### Crystals with the half-Heusler structure: calculated bulk modulus and elastic constant C44

The bulk modulus and elastic constant C44 given below for 17 crystals with the half-Heusler structure come from calculations with PBE in the unnamed code.

```
crystal  bulk modulus (GPa)  C44 (GPa)
NbRuSb               168.83      65.17
TiPtSi               165.11      89.87
YNiSb                 90.65      47.53
LiZnAs                54.09      44.14
ScHF                  95.63      30.18
HfPtSi               160.67      79.24
TaFeSb               175.14      75.74
TiNiGe               145.18      93.08
TiNiSn               124.70      65.59
CaMgGe                41.08      23.12
TaRuSb               177.13      71.41
YHF                   88.95      44.85
TiNiSi               157.44     102.95
ScAuSn                89.59      54.37
LaPtBi                77.70      27.07
LuAuSn                84.30      47.82
LiZnP                 63.89      54.52
```

The highest elastic constant C44 in the table belongs to TiNiSi, at 102.95 GPa, while CaMgGe has the lowest, at 23.12 GPa. As a rule, though not in every case, the crystals with a higher elastic constant C44 are also those with a higher bulk modulus. LiZnP and ScHF go against this tendency: with an elastic constant C44 of 54.52 GPa, LiZnP exceeds ScHF (30.18 GPa) in this respect, yet its bulk modulus, 63.89 GPa, is lower than that of ScHF, 95.63 GPa.